# Table of change in volume per atom and distance to the site's neighbours for point defects in crystals that contain indium

The change in volume per atom and distance to the site's neighbours given here for 18 point defects in crystals that contain indium are calculated values (PBE+D3(BJ), GPAW).

```json
[
  {"crystal": "GaIn3Te2Se2", "crystal structure": "P3m1", "defect": "25% I", "change in volume (%)": -1.02, "mean distance to neighbours (Å)": 3.11},
  {"crystal": "GaInTe2", "crystal structure": "P-6m2", "defect": "25% Pb", "change in volume (%)": 0.64, "mean distance to neighbours (Å)": 3.05},
  {"crystal": "In4Se3S", "crystal structure": "P3m1", "defect": "16.7% Bi", "change in volume (%)": 1.58, "mean distance to neighbours (Å)": 2.99},
  {"crystal": "Ga3InTe2Se2", "crystal structure": "P3m1", "defect": "I-doped, cell of 32 atoms", "change in volume (%)": 0.35, "mean distance to neighbours (Å)": 2.95},
  {"crystal": "Ga6In2Te3Se5", "crystal structure": "P3m1", "defect": "16.7% Sn", "change in volume (%)": -0.37, "mean distance to neighbours (Å)": 2.93},
  {"crystal": "In2BiF", "crystal structure": "P4/nmm", "defect": "25% Se", "change in volume (%)": -1.15, "mean distance to neighbours (Å)": 2.91},
  {"crystal": "InSe", "crystal structure": "P-6m2", "defect": "6.25% Bi", "change in volume (%)": 1.33, "mean distance to neighbours (Å)": 2.88},
  {"crystal": "Ga2In6Se5S3", "crystal structure": "Pm", "defect": "10% Br", "change in volume (%)": 1.07, "mean distance to neighbours (Å)": 2.78},
  {"crystal": "Ga3InSe2S2", "crystal structure": "P3m1", "defect": "25% Sb", "change in volume (%)": 2.62, "mean distance to neighbours (Å)": 2.75},
  {"crystal": "GaInTeSe", "crystal structure": "P3m1", "defect": "Ge-doped, cell of 32 atoms", "change in volume (%)": 0.41, "mean distance to neighbours (Å)": 2.72},
  {"crystal": "VInP2I2", "crystal structure": "P-6m2", "defect": "Se-doped, cell of 24 atoms", "change in volume (%)": -1.14, "mean distance to neighbours (Å)": 2.70},
  {"crystal": "InS", "crystal structure": "P6_3/mmc", "defect": "Sn-doped, cell of 32 atoms", "change in volume (%)": 0.83, "mean distance to neighbours (Å)": 2.67},
  {"crystal": "Ga3InTe4", "crystal structure": "P3m1", "defect": "6.25% Cl, +2% biaxial strain in the (0001) plane", "change in volume (%)": -0.44, "mean distance to neighbours (Å)": 2.67},
  {"crystal": "In4Te2SeS", "crystal structure": "P3m1", "defect": "As-doped, cell of 32 atoms", "change in volume (%)": -1.03, "mean distance to neighbours (Å)": 2.63},
  {"crystal": "GaIn3Se4", "crystal structure": "P3m1", "defect": "8.33% Ge", "change in volume (%)": 0.04, "mean distance to neighbours (Å)": 2.56},
  {"crystal": "VInP2Br2", "crystal structure": "P-6m2", "defect": "25% Si", "change in volume (%)": -0.05, "mean distance to neighbours (Å)": 2.46},
  {"crystal": "Ga3InTe2S2", "crystal structure": "P3m1", "defect": "As-doped, cell of 32 atoms", "change in volume (%)": -2.15, "mean distance to neighbours (Å)": 2.45},
  {"crystal": "GaInS2", "crystal structure": "P-3m1", "defect": "25% As", "change in volume (%)": 2.52, "mean distance to neighbours (Å)": 2.43}
]
```

Sorting the crystals by distance to the site's neighbours does not produce any clear ordering in change in volume per atom. The distance to the site's neighbours is almost equal for As-doped Ga3InTe2S2 and GaInS2 with 25% As, at 2.45 Å and 2.43 Å. The change in volume per atom, in contrast, is -2.15 % for As-doped Ga3InTe2S2 and 2.52 % for GaInS2 with 25% As. The largest change in volume per atom in the table is found for Ga3InSe2S2 with 25% Sb, with 2.62 %. The smallest change in volume per atom is that of As-doped Ga3InTe2S2, with -2.15 %.